### Table of Poisson's ratio and minimum direct gap for crystals that contain sulfur

The table below gives the Poisson's ratio and minimum direct gap for 6 crystals that contain sulfur, all of them calculated with r2SCAN+D4 in VASP 6.6.1.

```
crystal,Poisson's ratio,minimum direct gap (eV)
GaS (R-3m),0.25,2.2
BiSbTe2S (R3m),0.31,1.1
CdS (rock salt),0.31,2.4
K4SeS (R-3m),0.29,2.7
BeS (zinc blende),0.22,6.2
MgS (zinc blende),0.35,4.2
```

In this set, the Poisson's ratio is highest for MgS and lowest for BeS, at 0.35 and 0.22 respectively. Knowing the minimum direct gap of a crystal here gives no clear indication of its Poisson's ratio.